### Crystals of space group I-4: calculated minimum direct gaps

Calculations with PBE in Quantum ESPRESSO have given us the minimum direct gaps of 11 crystals of space group I-4, which are set out in the table below. We list the mean atomic mass only for reference, since it follows from the chemical formula and not from the calculations.

```
crystal	mean atomic mass (u)	minimum direct gap (eV)
CaLa4ZnSe8	92.35	1.000
ZnGa2Te4	102.18	1.038
Cu2SiPbSe4	84.78	1.097
ZnGa2Se4	74.39	1.387
HfSnS4	70.91	1.642
LiZrHfBiO6	58.16	2.306
VBi2SbO8	59.89	2.416
TiSi5N8	21.45	2.673
ZrSi5N8	24.55	3.298
HfSi5N8	30.78	3.339
MgSO4	20.06	5.566
```

- There is a general tendency for the minimum direct gap to be smaller where the mean atomic mass is higher, even if not every crystal follows it.
- The comparison between HfSi5N8 and TiSi5N8 runs the other way. Although the mean atomic mass of HfSi5N8 is higher, at 30.78 u against 21.45 u, its minimum direct gap is larger, at 3.339 eV against 2.673 eV.
- Along TiSi5N8 2.673 eV, ZrSi5N8 3.298 eV, HfSi5N8 3.339 eV, where only one element is replaced by the next one down its group, each step brings a rise in the minimum direct gap.
- Of all the entries, MgSO4 shows the largest minimum direct gap, namely 5.566 eV, and CaLa4ZnSe8 the smallest, namely 1.000 eV.